### Table of mean nearest-neighbour distance and surface energy for films that contain cobalt

This entry gives the calculated mean nearest-neighbour distance and surface energy for 13 films that contain cobalt, obtained with MACE-MPA-0 in MACE.

<table>
<tr><th>crystal</th><th>crystal structure</th><th>film</th><th>mean nearest-neighbour distance (Å)</th><th>surface energy (J/m²)</th></tr>
<tr><td>CoRuSi2(110)</td><td>P4/mmm</td><td>8.1 Å</td><td>2.39</td><td>1.356</td></tr>
<tr><td>Co2MoB4(001)</td><td>Immm</td><td>12.4 Å</td><td>1.93</td><td>2.523</td></tr>
<tr><td>CoCuO4(100)</td><td>Cmmm</td><td>6.0 Å</td><td>1.83</td><td>0.606</td></tr>
<tr><td>Zr4CoAu(100)</td><td>I422</td><td>6.7 Å</td><td>2.60</td><td>1.568</td></tr>
<tr><td>FeCoB2(010)</td><td>Amm2</td><td>7.2 Å</td><td>1.93</td><td>2.636</td></tr>
<tr><td>FeCo6(11-20)</td><td>R-3m</td><td>3.7 Å</td><td>2.39</td><td>2.513</td></tr>
<tr><td>CoNi2Si6(110)</td><td>Immm</td><td>6.2 Å</td><td>2.30</td><td>1.236</td></tr>
<tr><td>CoNiCu(110)</td><td>I4mm</td><td>8.7 Å</td><td>2.44</td><td>2.041</td></tr>
<tr><td>CoW2B2(100)</td><td>Immm</td><td>7.9 Å</td><td>2.08</td><td>3.951</td></tr>
<tr><td>Co3Ag(100)</td><td>I4/mmm</td><td>7.4 Å</td><td>2.46</td><td>1.546</td></tr>
<tr><td>CoPtSeO(11-20)</td><td>R3m</td><td>4.7 Å</td><td>2.07</td><td>0.336</td></tr>
<tr><td>Co2NiSi6(10-10)</td><td>P-3m1</td><td>9.8 Å</td><td>2.29</td><td>1.644</td></tr>
<tr><td>CoCu(10-10)</td><td>P-3m1</td><td>4.4 Å</td><td>2.43</td><td>1.785</td></tr>
</table>

The mean nearest-neighbour distance ranges from 1.83 Å for CoCuO4(100) to 2.60 Å for Zr4CoAu(100). The table reveals no clear link between the surface energy and the mean nearest-neighbour distance. Co2MoB4(001) and FeCo6(11-20) have nearly the same surface energy (2.523 J/m² and 2.513 J/m²) but clearly different mean nearest-neighbour distances (1.93 Å and 2.39 Å).